Table of maximum atomic spin moment, volume per atom and formation energy for crystals of space group Ibam

We calculated the maximum atomic spin moment, volume per atom and formation energy of 13 crystals of space group Ibam with PBE. The calculations were run in VASP, and the results are collected in the table below. Unlike the other columns, the mean atomic mass was not calculated but simply taken from the formula.

\begin{tabular}{lrrrr}
\hline
crystal & max. spin moment of an atom (μB) & mean atomic mass (u) & volume per atom (Å³) & formation energy (eV/atom) \\
\hline
Sc2Fe3Ge5 & 0.0 & 62 & 15.3 & -0.41 \\
Ti4Co2Si2Ge3 & 0.0 & 53 & 14.2 & -0.56 \\
Na3FeP2 & 2.6 & 31 & 21.1 & -0.35 \\
Nb4V2Si5 & 0.0 & 56 & 14.8 & -0.64 \\
La2Fe3Ge5 & 2.1 & 81 & 17.9 & -0.46 \\
Zr2Cr2Ni2Si5 & 0.0 & 49 & 13.8 & -0.53 \\
Ti4Fe2Ge5 & 2.0 & 61 & 14.9 & -0.48 \\
Ca5Cr2Hg & 3.5 & 63 & 31.1 & 0.14 \\
Sc4Mn2Al2Sn3 & 3.2 & 64 & 20.4 & -0.33 \\
TiV2Ir5 & 0.0 & 139 & 14.4 & -0.52 \\
Y2Fe3Ge5 & 1.9 & 71 & 16.5 & -0.48 \\
Sc2Cr4Si5 & 0.5 & 40 & 13.6 & -0.54 \\
La2V3SiGe4 & 1.1 & 75 & 19.4 & -0.41 \\
\hline
\end{tabular}

A simple case is the series Sc2Fe3Ge5 0.0 μB, Y2Fe3Ge5 1.9 μB, La2Fe3Ge5 2.1 μB: one element steps down its group, and with every step the maximum atomic spin moment rises. The volume per atom and the maximum atomic spin moment tend to go together here. Where the volume per atom is larger, the maximum atomic spin moment is mostly larger as well. Sc2Fe3Ge5 and Sc2Cr4Si5 show an exception. The volume per atom is larger for Sc2Fe3Ge5 (15.3 Å³, against 13.6 Å³ for Sc2Cr4Si5), yet the maximum atomic spin moment of Sc2Fe3Ge5 is smaller: 0.0 μB against 0.5 μB. Nb4V2Si5 and Ti4Fe2Ge5 have nearly the same volume per atom (14.8 Å³ and 14.9 Å³), but clearly different maximum atomic spin moments: 0.0 μB and 2.0 μB.